### Table of mean nearest-neighbour distance and minimum direct gap for crystals that contain lead

The table lists 8 crystals that contain lead. For each one it gives the mean nearest-neighbour distance and minimum direct gap. All values were calculated with PBE in Quantum ESPRESSO.

```
crystal	structure	mean nearest-neighbour distance (Å)	minimum direct gap (eV)
Nb2PbO6	R3	1.9718	2.8
ZrSi2PbO8	Pmmm	1.9127	0.3
NbAlPb2O6	Pmm2	2.0404	1.9
PbBr2	fluorite	3.2139	2.8
Pb5TeS4	C2/m	2.9893	0.6
HfPbO3	R3m	2.1307	3.1
PbAs2O6	P-31m	1.9604	2.6
BaSn2PbO6	Pmm2	2.2057	1.3
```

ZrSi2PbO8 has the smallest mean nearest-neighbour distance of all entries. PbBr2 has the largest mean nearest-neighbour distance. Plot minimum direct gap against mean nearest-neighbour distance for these crystals. The points show no clear pattern.